**Computed densities of states near the Fermi level of crystals that contain platinum**

For 6 crystals that contain platinum, the densities of states near the Fermi level given here were obtained from calculations with vdW-DF2, performed in SIESTA 5.4.2. Structural relaxation preceded these calculations and was performed with PBE. The mean atomic mass requires no calculation of the crystal, since it is fixed by the chemical formula.

| crystal | structure | mean atomic mass (u) | DOS within 0.2 eV of the Fermi level (states/eV per atom) |
|---|---|---|---|
| PdPt | P-3m1 | 151 | 2.034 |
| Al3CoNiPt | P4mm | 66 | 0.490 |
| AlPtW6 | Pm-3 | 166 | 0.453 |
| NiPtSi | P3m1 | 94 | 0.387 |
| Al3CoPtRu | P4mm | 73 | 0.308 |
| PdPtSi | P3m1 | 110 | 0.272 |

The values of the density of states near the Fermi level span the interval between 0.272 states/eV per atom, found for PdPtSi, and 2.034 states/eV per atom, found for PdPt. No evident connection between the density of states near the Fermi level and the mean atomic mass can be discerned in these data.